The following table gives calculated effective electron mass and minimum direct gap for 10 crystals of space group P-4m2. The calculations used LDA and were carried out in PySCF. Structural relaxation was done separately, with PBEsol, ahead of the calculations reported here. Unlike the other columns, the mean atomic mass needs no calculation, since the formula alone determines it.

```json
[
  {"crystal": "LaTaO4", "electron mass (mₑ)": 0.8, "minimum direct gap (eV)": 2.784, "mean atomic mass (u)": 64},
  {"crystal": "AlBN2", "electron mass (mₑ)": 0.4, "minimum direct gap (eV)": 2.992, "mean atomic mass (u)": 16},
  {"crystal": "YAlN2", "electron mass (mₑ)": 0.4, "minimum direct gap (eV)": 2.102, "mean atomic mass (u)": 36},
  {"crystal": "Al2AsP", "electron mass (mₑ)": 0.3, "minimum direct gap (eV)": 1.433, "mean atomic mass (u)": 40},
  {"crystal": "Al4AsP3", "electron mass (mₑ)": 0.3, "minimum direct gap (eV)": 1.437, "mean atomic mass (u)": 34},
  {"crystal": "B2SbP", "electron mass (mₑ)": 0.3, "minimum direct gap (eV)": 0.738, "mean atomic mass (u)": 44},
  {"crystal": "GaAlN2", "electron mass (mₑ)": 0.3, "minimum direct gap (eV)": 2.881, "mean atomic mass (u)": 31},
  {"crystal": "Al4Sb3As", "electron mass (mₑ)": 0.1, "minimum direct gap (eV)": 0.945, "mean atomic mass (u)": 69},
  {"crystal": "Al3GaSb2As2", "electron mass (mₑ)": 0.1, "minimum direct gap (eV)": 0.718, "mean atomic mass (u)": 68},
  {"crystal": "Ga2AsP", "electron mass (mₑ)": 0.1, "minimum direct gap (eV)": 0.873, "mean atomic mass (u)": 61}
]
```

- The largest minimum direct gap in the table belongs to AlBN2, and the smallest minimum direct gap belongs to Al3GaSb2As2.
- In most rows, a larger effective electron mass is paired with a larger minimum direct gap. Treat this as a tendency, not a rule.
- When YAlN2 and GaAlN2 are compared, the tendency is reversed: YAlN2 has the larger effective electron mass, 0.4 mₑ against 0.3 mₑ, yet its minimum direct gap is smaller, 2.102 eV against 2.881 eV.
- For the 3 crystals that contain nitrogen, the mean minimum direct gap comes to 2.658 eV. For all others it comes to 1.275 eV.